For 10 crystals that contain fluorine I have computed the minimum direct gaps with PBEsol, using VASP. The results are collected in the table below. The crystal structures used here had previously been relaxed with PBE. The mean atomic mass is derived from the formula of each crystal and not from the calculations.

| crystal | mean atomic mass (u) | minimum direct gap (eV) |
|---|---|---|
| PdPbF4 (I4/mcm) | 65 | 0.9 |
| Cd3Br4F2 (I4/mmm) | 77 | 1.6 |
| BaSnO2F2 (R3m) | 54 | 2.1 |
| HfSn3F10 (Pmmm) | 52 | 2.3 |
| Na2BrF (Pmmn) | 36 | 3.1 |
| AlPbH2O2F3 (P-1) | 36 | 4.6 |
| CaHF (half-Heusler) | 20 | 4.9 |
| HfZnF6 (Fm-3m) | 45 | 6.6 |
| YF3 (Pnma) | 36 | 7.5 |
| Li2HfF6 (P-31m) | 34 | 7.5 |

By and large, minimum direct gap and mean atomic mass run against each other in this table. Consider YF3 and CaHF. The minimum direct gap is 7.5 eV for YF3 and 4.9 eV for CaHF, so YF3 has the larger minimum direct gap. Its mean atomic mass, however, is higher: 36 u, as against 20 u.